The density, shear modulus, elastic constant C44 and elastic constant C13 shown below were not measured but calculated, with PBE in GPAW, for 6 crystals of space group P-6m2.

| crystal | density (g/cm³) | shear modulus (GPa) | C44 (GPa) | C13 (GPa) |
|---|---|---|---|---|
| TaNbN2 | 11.49 | 212 | 204.9 | 166.6 |
| Mg2TeSe | 4.45 | 23 | 17.6 | 26.8 |
| Ta2AsP | 11.58 | 117 | 188.6 | 148.2 |
| Na3BrCl2 | 2.46 | 9 | 4.2 | 9.9 |
| Ba3Te2Se | 4.92 | 16 | 17.0 | 18.2 |
| Y2Se2S | 4.08 | 15 | 9.4 | 12.1 |

As a rule of thumb for this table, a higher density mostly comes with a higher elastic constant C13, even if not every pair of crystals follows it. Not every pair follows the trend, however. Ta2AsP has a higher density than TaNbN2, with 11.58 g/cm³ compared with 11.49 g/cm³, but its elastic constant C13 of 148.2 GPa is lower than the 166.6 GPa of TaNbN2. If we sort the table by density, Ta2AsP comes out on top with 11.58 g/cm³, and Na3BrCl2 sits at the bottom with 2.46 g/cm³.